Each of the 10 crystals that contain niobium in the table was calculated with LDA in VASP, and the rows give the resulting density of states near the Fermi level, mean nearest-neighbour distance and formation energy.

| crystal | structure | DOS within 0.2 eV of the Fermi level (states/eV per atom) | mean nearest-neighbour distance (Å) | formation energy (eV/atom) |
|---|---|---|---|---|
| Sr2NbWO6 | P4/m | 0.236 | 2.12 | -3.055 |
| Nb4N3 | I4/mmm | 0.390 | 2.15 | -1.394 |
| Nb2CrCN2 | P-3m1 | 0.396 | 2.12 | -0.823 |
| Ti4Nb2CN | P-3m1 | 0.938 | 2.27 | -0.778 |
| NbAlOs2 | Heusler | 0.108 | 2.67 | -0.423 |
| Ta3NbSi4 | Pmm2 | 0.346 | 2.64 | -0.352 |
| NbVGa6 | C2/m | 0.221 | 2.59 | -0.296 |
| HfNb2C | P6_3/mmc | 0.952 | 2.40 | -0.287 |
| Nb3Ru | Fm-3m | 0.553 | 2.75 | -0.208 |
| TaNbAlMo3 | Cmm2 | 0.496 | 2.69 | -0.113 |

The formation energy spans from -3.055 eV/atom for Sr2NbWO6 to -0.113 eV/atom for TaNbAlMo3. Crystals with a larger mean nearest-neighbour distance tend to have a higher formation energy as well. The tendency does not hold for NbAlOs2 compared with HfNb2C. With 2.67 Å its mean nearest-neighbour distance is larger than the 2.40 Å of HfNb2C, while its formation energy of -0.423 eV/atom is lower than -0.287 eV/atom.